Point defects in crystals that contain aluminium: computed change in volume per atom and distance to the site's neighbours

For 10 point defects in crystals that contain aluminium, change in volume per atom and distance to the site's neighbours were calculated with MACE-MPA-0 in MACE. The table sums up what came out.

```
crystal      crystal structure                      defect  change in volume (%)  mean distance to neighbours (Å)
AlGaO3                    P2_1                     8.33% N                   0.6                           1.8494
ScAlGa2O6                   R3  Zr-doped, cell of 40 atoms                   0.8                           2.1288
AlGa3In2As6               P3m1                    16.7% Si                  -0.3                           2.4816
ThAl8Pd4                I4/mmm                    6.25% Zn                   0.2                           2.7087
Al2Cu                   I4/mcm                      25% Mg                   7.2                           2.7121
Al3Ir                 P6_3/mmc                    4.17% Ga                   0.2                           2.7683
Al7Cd                     P2/m                    7.14% Zn                  -0.2                           2.8792
ZrAl3                   I4/mmm                      25% Hf                  -0.5                           2.8910
Ti2AlC                P6_3/mmc                      25% Sn                   2.4                           3.0298
Nb2AlC                P6_3/mmc                      25% Sn                   2.3                           3.0813
```

The distance to the site's neighbours is largest for Nb2AlC with 25% Sn, at 3.0813 Å, and smallest for AlGaO3 with 8.33% N, at 1.8494 Å. There is no obvious pattern connecting change in volume per atom with distance to the site's neighbours in the table. For distance to the site's neighbours, the mean is 2.1533 Å across the 3 crystals that contain gallium and 2.8672 Å across the others.